We calculated the densities of states near the Fermi level of 14 crystals of four elements with LDA in SIESTA, and the table collects the results. A relaxation with PBEsol preceded these calculations and fixed the structures. The mean atomic mass needs no calculation beyond the formula itself.

```
crystal             DOS within 0.2 eV of the Fermi level (states/eV per atom)  mean atomic mass (u)
Co3Ni3Si2Ge (Pm)                                                        0.925                 53.52
BaSrIrO4 (I4mm)                                                         0.525                 68.74
Co2Pd2PtSi5 (P4mm)                                                      0.502                 66.62
Ba2LiSbO4 (P4/mmm)                                                      0.414                 58.42
AlIn2Sb2As (F222)                                                       0.397                 95.84
Zr3Al2MoN2 (P3m1)                                                       0.382                 56.45
ZrNb2MoN4 (P-3m1)                                                       0.378                 53.63
HfMoCN (P3m1)                                                           0.350                 75.11
HfVWC2 (R3m)                                                            0.320                 87.46
Pd2Pt2SiGe (Pmmm)                                                       0.315                117.29
Ca2HfRuO6 (I4/m)                                                        0.297                 45.57
Ni3Pt3Si2Ge (Pm)                                                        0.248                 98.90
Al5CuWMo (P4/mmm)                                                       0.119                 59.78
AlB3As2N2 (R3m)                                                         0.068                 29.66
```

In this table, the mean atomic mass and the density of states near the Fermi level show no clear relation. Averaged over the 4 crystals that contain aluminium, the density of states near the Fermi level is 0.241 states/eV per atom. For the remaining crystals the mean is 0.427 states/eV per atom. Of all entries, Co3Ni3Si2Ge has the highest density of states near the Fermi level (0.925 states/eV per atom) and AlB3As2N2 has the lowest (0.068 states/eV per atom). The mean atomic mass is 53.52 u for Co3Ni3Si2Ge and 53.63 u for ZrNb2MoN4, nearly the same. The density of states near the Fermi level, however, is 0.925 states/eV per atom for Co3Ni3Si2Ge and 0.378 states/eV per atom for ZrNb2MoN4.

These results say nothing about whether each crystal can be made. Several exist only as calculated structures.